Below are 11 crystals of space group Imm2 with their mean nearest-neighbour distance, degree of spin polarisation near the Fermi level and density. All values were calculated with PBE using GPAW.

```
crystal,mean nearest-neighbour distance (Å),degree of spin polarisation (%),density (g/cm³)
Ce2Al2SiGe,2.696,79.0,5.5
LaCeAl2Si2,2.705,78.1,4.8
FeCoPt,2.591,69.4,13.1
CeZnCu,2.759,57.0,7.6
FeNiPt,2.597,48.4,13.2
FePdPt,2.695,38.2,13.6
CrFeTe2,2.673,29.0,7.1
HfVP2,2.479,24.3,7.6
HfVAsP,2.533,22.5,8.2
TiVP2,2.431,18.7,4.6
TiNbVN3,2.103,14.3,6.6
```

- The highest degree of spin polarisation near the Fermi level belongs to Ce2Al2SiGe and the lowest degree of spin polarisation near the Fermi level to TiNbVN3.
- Where the degree of spin polarisation near the Fermi level is higher, the mean nearest-neighbour distance is mostly larger too.
- Compare FeCoPt with FePdPt: the degree of spin polarisation near the Fermi level is 69.4 % against 38.2 %, so higher for FeCoPt, while the mean nearest-neighbour distance of FeCoPt is smaller, 2.591 Å against 2.695 Å.
- Another exception is Ce2Al2SiGe. Although it has a higher degree of spin polarisation near the Fermi level than CeZnCu (79.0 % compared with 57.0 %), its mean nearest-neighbour distance of 2.696 Å is smaller than the 2.759 Å found for CeZnCu.
- Of the entries, 3 contain cerium. Their mean degree of spin polarisation near the Fermi level is 71.4 %, compared with 33.1 % for the others.